## Values of degree of spin polarisation near the Fermi level and density of states near the Fermi level across crystals that contain chromium

The table lists the degree of spin polarisation near the Fermi level and density of states near the Fermi level of 19 crystals that contain chromium, calculated with PBEsol in the unnamed code.

```
crystal    structure  degree of spin polarisation (%)  DOS within 0.2 eV of the Fermi level (states/eV per atom)
Cr2GaAuO4       C2/m                            15.60                                                      0.247
CrAu7          Fm-3m                            19.91                                                      0.317
Ti3CrN4         C2/m                            30.78                                                      0.356
KYCrO3          Imm2                            74.33                                                      0.424
VCrO3            R3c                            99.99                                                      0.446
Li3CrS4        P-43m                           100.00                                                      0.459
TaCrN2          R-3m                             8.80                                                      0.483
Sr2CrGeO6      P-3m1                           100.00                                                      0.485
TiCr2S4         C2/m                            27.20                                                      0.517
CrNiSe2        P-3m1                            52.90                                                      0.631
CrMoSi2S2       P2/m                            19.52                                                      0.667
Ba2CrNiO6     P4/mmm                            59.40                                                      0.671
ZrCr3CN3        P3m1                             8.47                                                      0.699
NaCr2S4         P2/m                            97.81                                                      0.726
Cr3Fe3Sn2      P-6m2                            14.79                                                      0.762
ZrCrCN          P3m1                            60.99                                                      0.766
CrAlFe2      Heusler                            81.95                                                      1.031
CrNi3          P-6m2                            13.75                                                      1.496
Mn8Cr         I4/mmm                            31.49                                                      1.782
```

The density of states near the Fermi level and the degree of spin polarisation near the Fermi level show no clear relation in this table.